Screening sheets that contain selenium by in-plane Young's modulus and mean nearest-neighbour distance

The table below lists the in-plane Young's modulus and mean nearest-neighbour distance of 7 sheets that contain selenium, calculated with r2SCAN in VASP 6.6.1.

| crystal | in-plane Young's modulus (N/m) | mean nearest-neighbour distance (Å) |
|---|---|---|
| WMoSeS3 | 132 | 2.42 |
| GaAgSeS | 20 | 2.44 |
| AlGa2In3Se3S3 | 67 | 2.48 |
| NbSeS | 90 | 2.52 |
| Nb2Se3S | 88 | 2.53 |
| MoSe2 | 110 | 2.53 |
| CdSnSe2 | 29 | 2.63 |

Across the table, the in-plane Young's modulus does not follow the mean nearest-neighbour distance in any obvious way. Of all the crystals in the table, CdSnSe2 has the largest mean nearest-neighbour distance (2.63 Å) and WMoSeS3 has the smallest mean nearest-neighbour distance (2.42 Å).